## Calculated values of density and volume per atom for crystals of space group P-6m2

This table collects calculated values of density and volume per atom for 7 crystals of space group P-6m2. The calculations used PBE as implemented in VASP 6.6.1. The column of mean atomic masses is taken from the formulas rather than computed.

| crystal | density (g/cm³) | volume per atom (Å³) | mean atomic mass (u) |
|---|---|---|---|
| Cs2Ca2Br3Cl3 | 3.0 | 37.786 | 69.20 |
| Ti6AlSiC4 | 4.3 | 12.421 | 32.53 |
| AlGaAsN | 4.4 | 17.374 | 46.41 |
| Ag3I2Br | 6.4 | 28.369 | 109.55 |
| CrWB4 | 9.0 | 8.568 | 46.51 |
| W2Mo5N7 | 10.9 | 10.259 | 67.53 |
| Ta2VN3 | 12.3 | 10.257 | 75.81 |

Crystals with a larger volume per atom tend to have a lower density. Compare Ag3I2Br with Ti6AlSiC4. The volume per atom is 28.369 Å³ for Ag3I2Br and 12.421 Å³ for Ti6AlSiC4. The density, however, is 6.4 g/cm³ for Ag3I2Br and 4.3 g/cm³ for Ti6AlSiC4, so it is higher for Ag3I2Br. Density is mean atomic mass over volume per atom. In Ag3I2Br the volume per atom is larger than in Ti6AlSiC4. The mean atomic mass of Ag3I2Br, at 109.55 u, exceeds that of Ti6AlSiC4, at 32.53 u, by a greater factor. Hence Ag3I2Br is the denser of the two.